# Results for crystals that contain sulfur: effective electron mass, effective hole mass and band gap

For 11 crystals that contain sulfur, the effective electron mass, effective hole mass and band gap were calculated with r2SCAN, using VASP, and are collected in the table below. The geometry of each crystal was taken from a previous relaxation with r2SCAN+D3(BJ).

| crystal | structure | electron mass (mₑ) | hole mass (mₑ) | band gap (eV) |
|---|---|---|---|---|
| Sb4Te3S3 | P2_1/m | 0.23 | 0.541 | 0.566 |
| Sb2Te2S | Cm | 0.17 | 0.365 | 0.591 |
| ZrPtS4 | P2/m | 0.45 | 0.638 | 0.897 |
| Cu2SO4 | P2/c | 0.70 | 1.778 | 1.067 |
| W2Se3S | Cm | 0.55 | 0.799 | 1.114 |
| GaInSeS | R3m | 0.17 | 0.329 | 1.122 |
| PtSnS4 | P3m1 | 0.53 | 1.312 | 1.152 |
| Bi4Te2SeS3 | Pm | 0.18 | 0.849 | 1.283 |
| Mg2In2Te2S3 | P-3m1 | 0.32 | 0.300 | 1.508 |
| BiSCl | Pnma | 0.67 | 0.774 | 2.157 |
| Hg2SO4 | P2/c | 0.38 | 0.512 | 2.317 |

Comparing the band gap with the effective electron mass, no clear pattern appears in these data.